Crystals of space group Amm2: minimum optical phonon frequency, density and maximum zone-centre phonon frequency without LO shift

We report here the minimum optical phonon frequency, density and maximum zone-centre phonon frequency without LO shift of 15 crystals of space group Amm2. Each value comes from an LDA calculation run in VASP.

| crystal | min. optical phonon at Γ (cm⁻¹) | density (g/cm³) | max. phonon at Γ, no LO shift (cm⁻¹) |
|---|---|---|---|
| Al4AsP3 | 82.42 | 2.764 | 431.35 |
| Si5Ge3 | 77.10 | 3.614 | 482.89 |
| Ga4P3N | 74.27 | 4.625 | 505.77 |
| Ga4AsP3 | 64.89 | 4.584 | 363.27 |
| Zn4TeSe2S | 46.67 | 5.408 | 293.57 |
| Ga4SbP3 | 40.00 | 4.752 | 363.68 |
| Hg4TeSe2S | 10.81 | 8.118 | 244.75 |
| BaHf2PbO6 | -33.17 | 9.567 | 770.29 |
| SrHf2PbO6 | -37.34 | 9.131 | 800.25 |
| SnPbO3 | -54.22 | 9.233 | 675.35 |
| BaTiO3 | -61.42 | 6.225 | 511.24 |
| CaHf2SnO6 | -89.91 | 7.540 | 821.17 |
| SrCaHf2O6 | -97.76 | 7.211 | 839.31 |
| Hf2SnPbO6 | -102.93 | 9.442 | 774.33 |
| Mg2HfPbO6 | -158.47 | 6.216 | 884.24 |

When the crystals are compared pairwise, the one with the higher minimum optical phonon frequency mostly has the lower density. An exception is found in BaHf2PbO6 and Mg2HfPbO6. The minimum optical phonon frequency is -33.17 cm⁻¹ for BaHf2PbO6 and -158.47 cm⁻¹ for Mg2HfPbO6, so BaHf2PbO6 has the higher minimum optical phonon frequency, while its density, 9.567 g/cm³, is higher than that of Mg2HfPbO6, 6.216 g/cm³. The densities here are likely slightly too high, because LDA usually gives volumes slightly smaller than measured. The phonon frequencies below include a sign convention that is worth keeping in mind. An imaginary frequency is written as a negative number, and it shows that the structure is not stable in this form.